## Mean nearest-neighbour distance, formation energy and effective electron mass of crystals of 5 elements

The table below lists 8 crystals of 5 elements with their mean nearest-neighbour distance, formation energy and effective electron mass, all calculated with WC in SIESTA.

\begin{tabular}{lrrr}
\hline
crystal & mean nearest-neighbour distance (Å) & formation energy (eV/atom) & electron mass (mₑ) \\
\hline
MgZn2Al3Sb3Te3 (Cm) & 2.67 & -0.275 & 0.1 \\
ZnCd3TeSeS2 (Pm) & 2.49 & -0.530 & 0.1 \\
BaSrHfTiO6 (Pmmm) & 2.16 & -3.486 & 0.6 \\
BaSrTiSnO6 (Pmmm) & 2.15 & -2.852 & 0.4 \\
KMg3ZnAsO3 (Amm2) & 2.11 & -1.567 & 0.1 \\
Li3AlGa2SO5 (P1) & 1.99 & -2.047 & 0.4 \\
ScInSiGeO7 (P1) & 1.77 & -2.492 & 0.4 \\
ZrTiSi2N4O2 (P1) & 1.72 & -1.909 & 2.4 \\
\hline
\end{tabular}

For the formation energy, the two extremes are MgZn2Al3Sb3Te3, at -0.275 eV/atom, and BaSrHfTiO6, at -3.486 eV/atom. Crystals with a larger effective electron mass mostly have a lower formation energy, although this is a tendency rather than a strict rule. An exception appears with ZrTiSi2N4O2 and BaSrTiSnO6. The formation energy of ZrTiSi2N4O2 is higher (-1.909 eV/atom, against -2.852 eV/atom for BaSrTiSnO6), even though ZrTiSi2N4O2 has the larger effective electron mass (2.4 mₑ, against 0.4 mₑ). The mean formation energy is -0.791 eV/atom among the 3 crystals that contain zinc and -2.557 eV/atom among the rest.

It is worth remembering that not all crystals considered here are known to be makeable. Calculations of this kind cannot settle that, and some exist only on paper.